# Distance to the site's neighbours and maximum atomic spin moment of point defects in crystals that contain aluminium

Below are 14 point defects in crystals that contain aluminium. Their distance to the site's neighbours and maximum atomic spin moment come from calculations with r2SCAN in VASP 6.6.1.

\begin{tabular}{lrrrr}
\hline
crystal & crystal structure & defect & mean distance to neighbours (Å) & max. spin moment of an atom (μB) \\
\hline
Al2CO & P-6m2 & P-doped, cell of 32 atoms & 2.32 & 0.071 \\
Al4As3P & P-43m & Pb-doped, cell of 32 atoms & 2.74 & 0.102 \\
YAlO3 & R32 & Zn-doped, cell of 40 atoms & 2.20 & 0.105 \\
AlGaO3 & R32 & 25\% Zn & 2.06 & 0.129 \\
AlN & zinc blende & Cd-doped, cell of 54 atoms & 2.15 & 0.130 \\
Al5InN6 & Cm & Mg-doped, cell of 36 atoms & 2.06 & 0.131 \\
Ga3AlN4 & P-43m & Pb-doped, cell of 32 atoms & 2.25 & 0.148 \\
KAlSiO4 & P31c & Ga-doped, cell of 42 atoms & 1.82 & 0.183 \\
ScAl2N3 & Cm & 5.56\% C & 2.04 & 0.321 \\
Zn3Al2S6 & R3 & As-doped, cell of 33 atoms & 2.34 & 0.372 \\
TaNbAl2O8 & Cm & 12.5\% P & 2.30 & 0.373 \\
Al2O3 & R-3c & Ti-doped, cell of 40 atoms & 2.02 & 0.883 \\
Al4CoNi3 & Pmmm & 16.7\% Ag & 2.57 & 0.943 \\
AlNi & P3m1 & 16.7\% Fe & 2.63 & 2.802 \\
\hline
\end{tabular}

Looking at the maximum atomic spin moment and the distance to the site's neighbours together, we find no clear relation between them. The maximum atomic spin moment is largest for AlNi with 16.7% Fe, at 2.802 μB. It is smallest for P-doped Al2CO, at 0.071 μB.